Calculated effective electron mass and volume per atom of crystals of three elements

Listed below are the effective electron mass and volume per atom of 8 crystals of three elements. All values are calculated, with PBE as the method and the unnamed code as the program.

| crystal | structure | electron mass (mₑ) | volume per atom (Å³) |
|---|---|---|---|
| ZnCd3Se4 | P-43m | 0.1 | 28.067 |
| YIn2N3 | Cmcm | 0.2 | 15.905 |
| Si6GeC7 | R3m | 0.4 | 10.738 |
| Na3PO4 | I-42m | 0.5 | 14.061 |
| K5LiS6 | Amm2 | 0.6 | 30.077 |
| Pb2SO5 | C2/m | 0.6 | 16.642 |
| HfTiO4 | P-3m1 | 1.2 | 27.445 |
| TiRuO3 | R3c | 1.3 | 10.384 |

The data do not show any evident connection between the volume per atom and the effective electron mass. Among all entries, the effective electron mass is largest for TiRuO3, with 1.3 mₑ, and smallest for ZnCd3Se4, with 0.1 mₑ. The 4 crystals that contain oxygen have a mean effective electron mass of 0.9 mₑ, compared with 0.3 mₑ for the others.